# Calculated band gaps for crystals of space group P3m1

Below you'll find 9 crystals of space group P3m1 with their band gaps. These are calculated values. The method was AM05, run in SIESTA 5.4.2. The crystal structures had been relaxed beforehand with PBEsol, a different method from the one used here. Mean atomic mass needs no calculation here. The formula alone gives it.

| crystal | band gap (eV) | mean atomic mass (u) |
|---|---|---|
| Ta2Nb3VN6 | 0.000 | 64.63 |
| FeCoPd | 0.000 | 73.73 |
| Ni7Si2Ge2 | 0.000 | 55.66 |
| GaAlSb2 | 0.406 | 85.06 |
| GaAlAs2 | 0.994 | 61.64 |
| GaAlP2 | 1.464 | 39.66 |
| Ga3AlN4 | 2.443 | 36.52 |
| GaAlN2 | 2.885 | 31.18 |
| Al2BN3 | 4.268 | 17.80 |

The series GaAlN2 2.885 eV, GaAlP2 1.464 eV, GaAlAs2 0.994 eV, GaAlSb2 0.406 eV changes only one element, down the periodic table. The band gap falls throughout. Mean atomic mass and band gap mostly move in opposite directions. Where the mean atomic mass is higher, the band gap is usually smaller. GaAlSb2 is one case that doesn't fit. Its mean atomic mass of 85.06 u is higher than the 64.63 u of Ta2Nb3VN6. Its band gap of 0.406 eV is larger than the 0.000 eV of Ta2Nb3VN6. The mean band gap is 2.077 eV for the 6 crystals that contain aluminium. It is 0.000 eV for all others. The band gaps here are from AM05. Those are usually smaller than what is measured.